For this exercise we take 9 crystals of space group P2 and tabulate their band gap and mean nearest-neighbour distance. Every value was calculated with r2SCAN, using VASP 6.6.1.

| crystal | band gap (eV) | mean nearest-neighbour distance (Å) |
|---|---|---|
| ZrSiO4 | 5.178 | 1.709 |
| In8As5P3 | 0.418 | 2.592 |
| HfTiNb2Si8 | 0.000 | 2.560 |
| HfTi2GeO8 | 3.200 | 1.921 |
| Al8As5P3 | 1.741 | 2.405 |
| Ga8As5P3 | 1.436 | 2.397 |
| Si10GeSn5 | 0.153 | 2.461 |
| ZrTiGe2O8 | 3.025 | 1.907 |
| HfGe2SnO8 | 3.067 | 1.916 |

The mean nearest-neighbour distance is largest for In8As5P3 (2.592 Å) and smallest for ZrSiO4 (1.709 Å). As a general tendency, where the band gap is larger, the mean nearest-neighbour distance is smaller. Compare HfTi2GeO8 with ZrTiGe2O8: HfTi2GeO8 has the larger band gap, 3.200 eV as against 3.025 eV, and yet its mean nearest-neighbour distance (1.921 Å) is larger than that of ZrTiGe2O8 (1.907 Å).